**Point defects in crystals that contain oxygen: maximum shift of a host atom, maximum gap near the Fermi level and outward shift of the neighbours**

The 11 point defects in crystals that contain oxygen in the following table are characterised by their maximum shift of a host atom, maximum gap near the Fermi level and outward shift of the neighbours, each value being the result of a calculation with PBEsol in Quantum ESPRESSO.

<table>
<tr><th>crystal</th><th>crystal structure</th><th>defect</th><th>max. shift of a host atom (Å)</th><th>max. gap near the Fermi level (eV)</th><th>mean outward shift of neighbours (Å)</th></tr>
<tr><td>FeH2SO5</td><td>C2/c</td><td>Fe-on-S antisite, cell of 36 atoms</td><td>0.457</td><td>0.218</td><td>0.364</td></tr>
<tr><td>Zn3BeO4</td><td>I-42m</td><td>Zn vacancy (site 1 of 2), cell of 31 atoms</td><td>0.216</td><td>1.312</td><td>0.216</td></tr>
<tr><td>MgSb2O6</td><td>P4_2/mnm</td><td>Sb-on-Mg antisite, cell of 36 atoms</td><td>0.143</td><td>0.354</td><td>0.097</td></tr>
<tr><td>SnO2</td><td>rutile</td><td>Sn vacancy, cell of 23 atoms</td><td>0.097</td><td>1.131</td><td>0.085</td></tr>
<tr><td>LaYO3</td><td>P3m1</td><td>O vacancy (site 8 of 9), cell of 44 atoms</td><td>0.206</td><td>2.944</td><td>0.016</td></tr>
<tr><td>SiO2</td><td>rutile</td><td>O vacancy, cell of 23 atoms</td><td>0.079</td><td>3.669</td><td>-0.050</td></tr>
<tr><td>BaSb2O6</td><td>P-31m</td><td>O vacancy, cell of 26 atoms</td><td>0.208</td><td>1.558</td><td>-0.054</td></tr>
<tr><td>SiGeO4</td><td>Pnc2</td><td>Si-on-Ge antisite, cell of 24 atoms</td><td>0.082</td><td>3.385</td><td>-0.069</td></tr>
<tr><td>MgZn4O5</td><td>Cm</td><td>O vacancy (site 1 of 5), cell of 29 atoms</td><td>0.232</td><td>2.063</td><td>-0.219</td></tr>
<tr><td>AlGa2InO6</td><td>Cm</td><td>O vacancy (next to 1 Ga and 2 In), cell of 29 atoms</td><td>0.376</td><td>2.565</td><td>-0.235</td></tr>
<tr><td>NaHO</td><td>Pbcm</td><td>O vacancy, cell of 23 atoms</td><td>1.120</td><td>3.831</td><td>-1.110</td></tr>
</table>

Comparing the outward shift of the neighbours with the maximum gap near the Fermi level, one finds that a larger outward shift of the neighbours goes with a smaller maximum gap near the Fermi level in most of the table. Compare the O vacancy in SiO2 and the O vacancy in MgZn4O5. Although the outward shift of the neighbours of the O vacancy in SiO2 is larger (-0.050 Å against -0.219 Å), its maximum gap near the Fermi level (3.669 eV) is larger than the 2.063 eV of the O vacancy in MgZn4O5. The maximum gaps near the Fermi level range from 0.218 eV for the Fe-on-S antisite in FeH2SO5 up to 3.831 eV for the O vacancy in NaHO.